We calculated mean nearest-neighbour distance and surface energy for 15 films that contain silicon with PBE, using Quantum ESPRESSO, and put the results in the table below.

```
crystal            crystal structure    film  mean nearest-neighbour distance (Å)  surface energy (J/m²)
Si3N4(0001)                   P6_3/m   7.3 Å                                1.687                    2.7
TiSiGe(110)                     F222   8.5 Å                                2.547                    1.8
TiSi2(100)                      Fddd   7.2 Å                                2.459                    2.1
HfNi2Si2(100)                 I4/mmm   3.8 Å                                2.333                    2.0
CoNi2Si6(100)                 I4/mmm   3.8 Å                                2.276                    1.4
ZrSiC2(010)                   Pmc2_1  12.5 Å                                1.961                    1.8
LaScSi(100)                   I4/mmm   8.7 Å                                2.890                    1.1
Hf4ZnSi(100)                    I422   6.6 Å                                2.708                    2.2
Zr2Pt2SiGe(11-20)                R3m   8.7 Å                                2.575                    1.9
YNbSi4(010)                     Amm2   3.7 Å                                2.464                    1.6
WSi2(001)                     I4/mmm   3.9 Å                                2.534                    2.4
MgSiO3(10-11)                    R-3   8.0 Å                                1.781                    1.6
SiO2(001)                     rutile   6.7 Å                                1.715                    2.7
TiNiSi(110)             half-Heusler   9.9 Å                                2.353                    2.4
Si3C(11-20)                      R3m   6.8 Å                                1.987                    0.9
```

As far as this table goes, mean nearest-neighbour distance and surface energy look unrelated. The mean nearest-neighbour distance of ZrSiC2(010) is 1.961 Å, that of Si3C(11-20) is 1.987 Å, so hardly any difference. Their surface energy, though, is 1.8 J/m² versus 0.9 J/m².